# Crystals that contain iodine, volume per atom, elastic constant C13 and elastic constant C11

This page lists the volume per atom, elastic constant C13 and elastic constant C11 of 10 crystals that contain iodine. I calculated all values with PBE in the unnamed code.

```
crystal             volume per atom (Å³)  C13 (GPa)  C11 (GPa)
Hf2Sn2PI (P4mm)                    22.82      50.02        139
Ag3SI (R3)                         24.08      31.53         61
Ag3IBr2 (P-3m1)                    26.34      31.16         50
CaZnAsI (R3m)                      31.47       0.05         77
K2CaIN (P4/mmm)                    31.48      12.66         31
Na3LiI4 (R-3m)                     32.86      10.75         26
K3IBr2 (P-3m1)                     40.42       9.22         21
K3SI (R3)                          44.27       8.80         16
Cs2HgPdI6 (I4/mmm)                 44.89       3.14         13
Cs2RbI3 (I4/mmm)                   58.06       2.87         14
```

Sorting by volume per atom puts the crystals roughly, but not exactly, in order of falling elastic constant C11. One case against the trend: for CaZnAsI the volume per atom is 31.47 Å³ and the elastic constant C11 is 77 GPa, for Ag3SI the volume per atom is 24.08 Å³ and the elastic constant C11 is 61 GPa. The larger volume per atom here comes with the higher elastic constant C11.

Volumes from PBE usually sit slightly above measured values, so the densities sit slightly below.